Using UPET and PET-OMat-S, the volume per atom and lattice parameter c were calculated for 10 crystals of space group R3c that contain oxygen, as listed in the table below.

| crystal | volume per atom (Å³) | c (Å) |
|---|---|---|
| TiIrO3 | 10.98 | 15.3126 |
| TiRuO3 | 10.41 | 14.6288 |
| SnPbO3 | 14.20 | 14.3210 |
| TaHO3 | 9.12 | 14.2121 |
| BiFeO3 | 12.93 | 14.1031 |
| MnTlO3 | 12.28 | 14.0939 |
| TiNiO3 | 10.39 | 13.9747 |
| TiFeO3 | 10.87 | 13.9497 |
| VCrO3 | 10.54 | 13.9018 |
| AlInO3 | 10.54 | 13.5129 |

No clear link between the volume per atom and the lattice parameter c shows up in these results. SnPbO3 has the largest volume per atom in the table, at 14.20 Å³, and TaHO3 the smallest, at 9.12 Å³.